## Crystals of space group Imm2 and their mean nearest-neighbour distance, density and formation energy

For 7 crystals of space group Imm2, mean nearest-neighbour distance, density and formation energy were calculated with UPET at the PET-OMat-S level, and the results are collected below.

```
crystal,mean nearest-neighbour distance (Å),density (g/cm³),formation energy (eV/atom)
Ga2Sb2Te4SeS,2.9078,6.04,-0.09
TaNbSb2,2.8055,9.97,-0.03
Li2GeTe3,2.6497,4.18,-0.52
TaNbAs2,2.6295,9.91,-0.59
LiIr3,2.6096,17.47,-0.19
TaNbP2,2.5410,8.69,-0.95
Y2Sc2Ga2InN7,2.2239,6.00,-0.97
```

As a rule, a higher formation energy goes along with a larger mean nearest-neighbour distance in this table. Against this trend, TaNbSb2 has a higher formation energy than Ga2Sb2Te4SeS (−0.03 eV/atom and −0.09 eV/atom), but its mean nearest-neighbour distance of 2.8055 Å is smaller than the 2.9078 Å of Ga2Sb2Te4SeS. For TaNbP2 −0.95 eV/atom, TaNbAs2 −0.59 eV/atom, TaNbSb2 −0.03 eV/atom, the formation energy increases steadily as one element moves down its group. Ranked by formation energy, TaNbSb2 stands at the top with −0.03 eV/atom and Y2Sc2Ga2InN7 at the bottom with −0.97 eV/atom.